**Results for crystals of space group R-3m that contain iodine: formation energy, lattice parameter a and band gap**

Listed below are the formation energy, lattice parameter a and band gap of 10 crystals of space group R-3m that contain iodine, each of them calculated at the PBE+D3(BJ) level with the unnamed plane-wave code.

\begin{tabular}{lrrr}
\hline
crystal & formation energy (eV/atom) & a (Å) & band gap (eV) \\
\hline
PbI2 & -0.94 & 4.553 & 2.213 \\
CdPbI4 & -0.89 & 4.367 & 1.896 \\
LiInI4 & -0.86 & 4.245 & 0.000 \\
MnPbI4 & -0.83 & 4.261 & 1.330 \\
ZnPbI4 & -0.82 & 4.223 & 1.389 \\
HgPbI4 & -0.73 & 4.399 & 1.180 \\
InAgI4 & -0.55 & 4.218 & 0.000 \\
InCuI4 & -0.50 & 4.086 & 0.000 \\
InAuI4 & -0.46 & 4.214 & 0.000 \\
AlAuI4 & -0.43 & 4.093 & 0.000 \\
\hline
\end{tabular}

As a rough tendency, rather than a strict rule, the lattice parameter a is larger for those crystals whose band gap is larger. ZnPbI4 runs against this tendency: its band gap of 1.389 eV is larger than that of HgPbI4 (1.180 eV), yet its lattice parameter a, 4.223 Å, is smaller than the 4.399 Å found for HgPbI4. The mean band gap is 1.602 eV among the 5 crystals that contain lead and 0.000 eV among those that do not.